**Formation energy and maximum zone-centre phonon frequency without LO shift in crystals that contain gallium**

Listed here are 15 crystals that contain gallium with their formation energy and maximum zone-centre phonon frequency without LO shift, as calculated with PET-MAD-S 1.6 in UPET 0.3.1.

| crystal | structure | formation energy (eV/atom) | max. phonon at Γ, no LO shift (cm⁻¹) |
|---|---|---|---|
| Y3Sc2GaN6 | Cm | -1.696 | 636.80 |
| ScAlGaN3 | C2/c | -1.245 | 721.45 |
| LiGaS2 | I-42d | -1.223 | 377.45 |
| Al3Ga2As3P2 | R3m | -0.577 | 439.68 |
| ZrGa3 | I4/mmm | -0.523 | 250.82 |
| GaP | wurtzite | -0.513 | 362.93 |
| Al2Ga4As3N3 | P3m1 | -0.408 | 752.78 |
| Ga5SbAs4 | Cm | -0.390 | 258.30 |
| AlGa3In2Sb6 | P3m1 | -0.213 | 315.63 |
| Ga4Au4TeSe6S | Amm2 | -0.212 | 344.06 |
| AlGaInP3 | I4mm | -0.197 | 387.17 |
| AlGa3Bi3P | Cm | -0.080 | 390.68 |
| YGaAg2H8 | I-4 | 0.025 | 1839.03 |
| GaBSbAs | Pmm2 | 0.076 | 572.77 |
| KZn2Ga | F-43m | 0.290 | 206.25 |

Sorting the crystals by maximum zone-centre phonon frequency without LO shift brings no clear order into their formation energy. The maximum zone-centre phonon frequency without LO shift ranges from 206.25 cm⁻¹ for KZn2Ga to 1839.03 cm⁻¹ for YGaAg2H8.

Whether all of these crystals can actually be made is not something such calculations reveal, and some exist only on paper.